### Calculated density and mean nearest-neighbour distance of crystals of two elements

Here we look at 15 crystals of two elements. Their density and mean nearest-neighbour distance, as listed below, are results of calculations with PET-MAD-S 1.6, performed in UPET. Unlike the other columns, the mean atomic mass does not come from the calculations but from the formula of each crystal.

| crystal | structure | density (g/cm³) | mean atomic mass (u) | mean nearest-neighbour distance (Å) |
|---|---|---|---|---|
| Ga2Te5 | I4/m | 5.69 | 111.1 | 2.7094 |
| Si5Ge3 | R3m | 3.53 | 44.8 | 2.3696 |
| Al3Pt2 | P-3m1 | 9.77 | 94.2 | 2.5089 |
| CsO | Immm | 4.71 | 74.5 | 2.2265 |
| Zr2N | rutile | 6.73 | 65.5 | 2.2646 |
| ScPd3 | Cu3Au type | 9.64 | 91.1 | 2.8100 |
| In2B | Pnnm | 6.87 | 80.1 | 2.4595 |
| CdP2 | Pa-3 | 4.49 | 58.1 | 2.2721 |
| BeAu | CsCl type | 13.12 | 103.0 | 2.5679 |
| SiC5 | P3m1 | 3.41 | 14.7 | 1.5840 |
| AgBr | wurtzite | 5.12 | 93.9 | 2.6982 |
| AlW | Cmmm | 11.54 | 105.4 | 2.6902 |
| GaMo | P2_13 | 9.03 | 82.8 | 2.5168 |
| ZrRe2 | P6_3/mmc | 14.66 | 154.5 | 2.7533 |
| Sc2Si | P-62m | 3.26 | 39.3 | 2.8019 |

In most cases, a crystal whose mean atomic mass is higher also has a density that is higher. The trend does not hold for Ga2Te5 and ScPd3. Although the mean atomic mass of Ga2Te5 is higher (111.1 u compared with 91.1 u), its density of 5.69 g/cm³ is lower than the 9.64 g/cm³ of ScPd3. Density is mean atomic mass over volume per atom, and both quantities matter. The atoms of Ga2Te5 are heavier than those of ScPd3, but they also occupy more space, 32.419 Å³ against 15.689 Å³. This larger volume per atom is what makes Ga2Te5 the less dense of the two. For Al3Pt2 the mean atomic mass is 94.2 u and for AgBr it is 93.9 u, almost the same value. The density, on the other hand, is 9.77 g/cm³ for Al3Pt2 and 5.12 g/cm³ for AgBr.